# Crystals of space group Fd-3m: calculated elastic constant C44, longitudinal speed of sound and volume per atom

For 13 crystals of space group Fd-3m, the elastic constant C44, longitudinal speed of sound and volume per atom were calculated with the unnamed plane-wave code at the PBE level. The results are given in the table.

| crystal | C44 (GPa) | longitudinal speed of sound (km/s) | volume per atom (Å³) |
|---|---|---|---|
| Si3N4 | 325.5 | 12.579 | 8.44 |
| Ge3N4 | 212.7 | 8.170 | 10.26 |
| Zr3N4 | 103.5 | 7.463 | 13.73 |
| AgPO3 | 95.8 | 7.058 | 10.02 |
| CsSe2O6 | 77.6 | 6.461 | 13.68 |
| Co | 92.2 | 5.904 | 11.51 |
| VAgO3 | 47.1 | 5.759 | 12.39 |
| Hf3N4 | 112.8 | 5.709 | 13.41 |
| Ni | 87.9 | 5.673 | 11.48 |
| AgSbO3 | 67.3 | 5.612 | 14.18 |
| TaAgO3 | 68.7 | 5.185 | 14.59 |
| Pd | 65.2 | 4.468 | 16.24 |
| SnSe2 | 24.3 | 3.205 | 28.18 |

A tendency is observed for the volume per atom to be smaller where the longitudinal speed of sound is higher. Zr3N4 goes against this: its longitudinal speed of sound is higher than that of Ni (7.463 km/s against 5.673 km/s), yet its volume per atom is larger (13.73 Å³ against 11.48 Å³).